# Results for sheets that contain platinum: electron affinity, mean nearest-neighbour distance and band gap

r2SCAN calculations in VASP gave the electron affinity, mean nearest-neighbour distance and band gap listed here for 11 sheets that contain platinum.

| crystal | electron affinity (eV) | mean nearest-neighbour distance (Å) | band gap (eV) |
|---|---|---|---|
| HfPtS4 | 5.254 | 2.44 | 1.158 |
| Zr2PtSe6 | 4.809 | 2.59 | 1.009 |
| PtSnSe4 | 4.725 | 2.55 | 1.054 |
| Pt2SnS6 | 4.700 | 2.41 | 1.737 |
| HfPt2S6 | 4.679 | 2.42 | 1.810 |
| Pt2SnSe6 | 4.490 | 2.53 | 1.262 |
| Pt3Se4S2 | 4.428 | 2.44 | 1.589 |
| Pt2SnTe6 | 4.388 | 2.72 | 0.529 |
| Pt2SnSe4S2 | 4.335 | 2.47 | 1.927 |
| Pt3Te4S2 | 4.319 | 2.53 | 0.585 |
| Pt2SnTe4S2 | 4.265 | 2.56 | 1.289 |

On the whole, a larger band gap went with a smaller mean nearest-neighbour distance in this table. Pt2SnTe4S2 and Pt3Te4S2 did not fit the tendency. Pt2SnTe4S2 had the larger band gap, 1.289 eV against 0.585 eV, and still the larger mean nearest-neighbour distance, 2.56 Å against 2.53 Å. At the top of the range in mean nearest-neighbour distance stood Pt2SnTe6 with 2.72 Å, and at the bottom Pt2SnS6 with 2.41 Å.